**Calculated formation energy, density and mean nearest-neighbour distance of crystals that contain selenium**

For 8 crystals that contain selenium, formation energy, density and mean nearest-neighbour distance were computed with GPAW at the PBEsol level and are collected below. Mean atomic mass is derived from composition, not from the calculations.

| crystal | formation energy (eV/atom) | density (g/cm³) | mean nearest-neighbour distance (Å) | mean atomic mass (u) |
|---|---|---|---|---|
| NbSe2F (Amm2) | -1.10 | 4.2 | 2.22 | 67.5 |
| LiSbSe2 (Cm) | -0.63 | 5.2 | 2.64 | 71.7 |
| ZnIn2Se4 (Ama2) | -0.55 | 5.5 | 2.51 | 87.3 |
| Y2SeC (R-3m) | -1.24 | 5.7 | 2.61 | 67.2 |
| ZrSnSe4 (P-4m2) | -0.67 | 6.0 | 2.66 | 87.6 |
| Sn3Te2Se (I4/mmm) | -0.32 | 6.5 | 3.02 | 115.1 |
| Cd3Te2Se (I4/mmm) | -0.31 | 7.3 | 2.86 | 111.9 |
| Tl2BiSbSe4 (C2/m) | -0.37 | 7.8 | 2.96 | 131.9 |

Where the density is higher, the mean nearest-neighbour distance is usually larger too. Compared with LiSbSe2, ZnIn2Se4 has a higher density (5.5 g/cm³ versus 5.2 g/cm³) and yet a smaller mean nearest-neighbour distance (2.51 Å versus 2.64 Å). The highest density in the table belongs to Tl2BiSbSe4 (7.8 g/cm³), the lowest to NbSe2F (4.2 g/cm³).